Computed substitution energy and distance to the site's neighbours for point defects in crystals that contain antimony

Calculated values of the substitution energy and distance to the site's neighbours are reported for 9 point defects in crystals that contain antimony. The unnamed code was used throughout, with rVV10 as the method.

| crystal | crystal structure | defect | substitution energy (eV) | mean distance to neighbours (Å) |
|---|---|---|---|---|
| Sn2Sb2Te4S | P-3m1 | Br-doped, cell of 36 atoms | -0.6 | 3.27 |
| Sb4Te3Se3 | C2/m | Si-doped, cell of 30 atoms | 0.8 | 2.94 |
| Bi4Sb2Te9 | C2/m | Sn-doped, cell of 30 atoms | -0.1 | 3.19 |
| BiSb5Te6Se3 | Cm | Si-doped, cell of 30 atoms | 1.0 | 2.96 |
| Sb2TeSe2 | R3m | P-doped, cell of 35 atoms | 1.3 | 2.93 |
| Ge2BiSbTe5 | R3m | Sc-doped, cell of 36 atoms | -2.2 | 3.00 |
| Sb2Te3 | R-3m | Cr-doped, cell of 35 atoms | 0.3 | 2.83 |
| Bi3SbTe5Se | R3m | I-doped, cell of 40 atoms | 0.0 | 3.25 |
| Bi2Sb2Te3Se3 | R3m | Br-doped, cell of 40 atoms | -0.3 | 3.06 |

The distance to the site's neighbours ranges from 2.83 Å for Cr-doped Sb2Te3 to 3.27 Å for Br-doped Sn2Sb2Te4S. Crystals with a higher substitution energy tend to have a smaller distance to the site's neighbours. Contrary to this tendency, I-doped Bi3SbTe5Se has a higher substitution energy than Sc-doped Ge2BiSbTe5 (0.0 eV against -2.2 eV), while its distance to the site's neighbours is larger (3.25 Å against 3.00 Å).